**Results for point defects in crystals that contain aluminium: gap between filled and empty levels and maximum atomic spin moment**

This table gives the gap between filled and empty levels and maximum atomic spin moment of 8 point defects in crystals that contain aluminium. The values are results of calculations with PBE in CP2K.

<table>
<tr><th>crystal</th><th>crystal structure</th><th>defect</th><th>gap between filled and empty levels (eV)</th><th>max. spin moment of an atom (μB)</th></tr>
<tr><td>Al5As3P2</td><td>R3m</td><td>Al vacancy (site 3 of 5), cell of 69 atoms</td><td>0.040</td><td>0.6</td></tr>
<tr><td>AlGa2N3</td><td>P3m1</td><td>Al vacancy (site 1 of 2), cell of 35 atoms</td><td>0.142</td><td>0.8</td></tr>
<tr><td>LuYAl2O6</td><td>Imm2</td><td>Zr-doped, cell of 40 atoms</td><td>0.351</td><td>0.9</td></tr>
<tr><td>Al2O3</td><td>C2/m</td><td>Zr-doped, cell of 30 atoms</td><td>0.439</td><td>0.9</td></tr>
<tr><td>Al5GaAs6</td><td>P3m1</td><td>Ga vacancy, cell of 47 atoms</td><td>0.000</td><td>0.5</td></tr>
<tr><td>ScAl2Ga3N6</td><td>P31m</td><td>11.1% Pb</td><td>0.000</td><td>0.3</td></tr>
<tr><td>ScAlGa2N4</td><td>P-42m</td><td>Pb-doped, cell of 32 atoms</td><td>0.000</td><td>0.2</td></tr>
<tr><td>AlGaIn2O6</td><td>P-6m2</td><td>Pb-doped, cell of 30 atoms</td><td>0.000</td><td>0.4</td></tr>
</table>

On the whole, the gap between filled and empty levels is larger where the maximum atomic spin moment is larger. This is a tendency, not a law. We may divide the table into two groups. The 5 crystals that contain gallium have a mean gap between filled and empty levels of 0.028 eV. The others have one of 0.277 eV.